# Crystals that contain zinc: minimum optical phonon frequency, transverse speed of sound and elastic constant C33

Calculated values (PET-OMat-S, UPET 0.3.1) of the minimum optical phonon frequency, transverse speed of sound and elastic constant C33 are tabulated for 10 crystals that contain zinc. The mean atomic mass is not a calculated result. It follows from the formula.

```
crystal,mean atomic mass (u),min. optical phonon at Γ (cm⁻¹),transverse speed of sound (km/s),C33 (GPa)
ZnCd4Te4Se (R3m),110,21.39,1.63,65
Mg2ZnTe2S (P3m1),67,32.83,1.87,80
MgZn4Se5 (R3m),68,33.64,2.28,99
ZnSiAs2 (I-42d),61,80.27,3.12,105
Zn2TeS (P-4m2),73,63.80,2.29,74
ZnAg2SiTe4 (I-4),102,26.82,1.69,50
Zn2AlCo3 (I4/mmm),56,97.69,3.25,221
NbZn2Fe (P4/mmm),70,127.95,2.55,159
Zn2Hg6Te6SeS (R3m),138,12.38,1.42,66
ZnCuS2 (P-4m2),48,89.58,2.18,90
```

Zn2AlCo3 has the highest elastic constant C33 (221 GPa) and ZnAg2SiTe4 the lowest elastic constant C33 (50 GPa). As a rule, the transverse speed of sound rises with the elastic constant C33 in this table. An exception is Zn2Hg6Te6SeS: its elastic constant C33 is higher than that of ZnAg2SiTe4 (66 GPa against 50 GPa), yet its transverse speed of sound is lower (1.42 km/s against 1.69 km/s).

Whether each of these crystals can actually be made is not established by such calculations, and some are known only on paper.